Density of states near the Fermi level and work function of films that contain silicon

For 8 films that contain silicon, the density of states near the Fermi level and work function were calculated with LDA using CP2K 2026.2, and the results are given below. Before these calculations, the structures had been relaxed with r2SCAN.

\begin{tabular}{lrrrr}
\hline
crystal & crystal structure & film & DOS within 0.2 eV of the Fermi level (states/eV per atom) & work function (eV) \\
\hline
Ni3Si(311) & Cu3Au type & 7.3 Å & 0.9 & 4.86 \\
NiSi(001) & P2\_13 & 13.4 Å & 0.4 & 4.83 \\
Mo2SiC(100) & Pmn2\_1 & 6.0 Å & 0.5 & 4.82 \\
Co2NiSi6(100) & I4/mmm & 7.5 Å & 0.6 & 5.21 \\
SiSn2Pb(010) & P2\_1/m & 8.9 Å & 0.4 & 4.66 \\
CoSi2(111) & fluorite & 12.3 Å & 0.5 & 5.19 \\
Si3Ge4C(11-20) & R3m & 9.4 Å & 0.2 & 4.65 \\
TiSiGe(001) & P2/c & 6.3 Å & 0.5 & 4.75 \\
\hline
\end{tabular}

As a tendency, the density of states near the Fermi level was higher for crystals with a larger work function. Against this tendency, the density of states near the Fermi level of NiSi(001) (0.4 states/eV per atom) was lower than that of TiSiGe(001) (0.5 states/eV per atom), even though its work function was larger (4.83 eV against 4.75 eV). At 5.21 eV, Co2NiSi6(100) showed the largest work function of the table. Si3Ge4C(11-20) showed the smallest work function, at 4.65 eV.